### Calculated mean nearest-neighbour distance and band gap for crystals that contain antimony

Below, the mean nearest-neighbour distance and band gap of 8 crystals that contain antimony are shown. These values were obtained from LDA calculations in SIESTA.

```
crystal     structure  mean nearest-neighbour distance (Å)  band gap (eV)
TaSbO5           I4mm                                1.885           1.56
PbSb2O6         P-31m                                2.083           1.66
B3SbAs2          P3m1                                2.090           0.83
TaSn2SbO6        I4/m                                2.111           0.51
GaIn4Sb3P2         Cm                                2.573           0.00
MoSb2            Pnnm                                2.690           0.00
AlIn2Sb3        I-4m2                                2.729           0.27
AgSbSe2        P4/mmm                                2.786           0.00
```

In most cases, a larger band gap goes with a smaller mean nearest-neighbour distance. Exceptions may occur. One exception is AlIn2Sb3 compared with GaIn4Sb3P2: AlIn2Sb3 has the larger band gap of the two (0.27 eV against 0.00 eV), yet its mean nearest-neighbour distance is larger (2.729 Å against 2.573 Å). A mean band gap of 1.24 eV is obtained for the 3 crystals that contain oxygen. The remaining crystals give 0.22 eV.